### A table of maximum shift of a host atom and outward shift of the neighbours for point defects in crystals that contain indium

In the following table, 10 point defects in crystals that contain indium are compared by their maximum shift of a host atom and outward shift of the neighbours, each value calculated with PET-MAD-S 1.6 in UPET 0.3.1.

| crystal | crystal structure | defect | max. shift of a host atom (Å) | mean outward shift of neighbours (Å) |
|---|---|---|---|---|
| Al2GaInSb4 | I-42m | Ga-on-Al antisite, cell of 32 atoms | 0.01 | 0.0 |
| Li4In2CdPd | R3m | Cd-on-Li antisite (site 2 of 4), cell of 32 atoms | 0.05 | 0.0 |
| Hf2InC | P6_3/mmc | Hf-on-In antisite, cell of 32 atoms | 0.06 | 0.0 |
| Ga5InSb4As2 | Cm | As-on-Sb antisite (site 1 of 4), cell of 24 atoms | 0.14 | −0.1 |
| GaInSb2 | R3m | Sb-on-Ga antisite, cell of 28 atoms | 0.21 | 0.2 |
| Al2GaInO6 | R3 | Al-on-In antisite, cell of 40 atoms | 0.22 | −0.2 |
| AlGa2InO6 | R3 | Al-on-In antisite, cell of 40 atoms | 0.24 | −0.2 |
| GaInN2 | P3m1 | N vacancy (next to 3 Ga and 1 In), cell of 35 atoms | 0.37 | 0.0 |
| GaInAsN | R3m | N vacancy, −1% biaxial strain in the (0001) plane, cell of 27 atoms | 0.44 | −0.4 |
| In2SiS | R3m | S vacancy, cell of 27 atoms | 0.83 | −0.5 |

With 0.83 Å, the S vacancy in In2SiS shows the largest maximum shift of a host atom of the set, whereas the Ga-on-Al antisite in Al2GaInSb4, at 0.01 Å, shows the smallest maximum shift of a host atom. A tendency can be seen for the outward shift of the neighbours to be smaller in crystals whose maximum shift of a host atom is larger. Against this trend, the Sb-on-Ga antisite in GaInSb2 has a larger maximum shift of a host atom than the Ga-on-Al antisite in Al2GaInSb4 (0.21 Å and 0.01 Å), but an outward shift of the neighbours that is larger, 0.2 Å as opposed to 0.0 Å.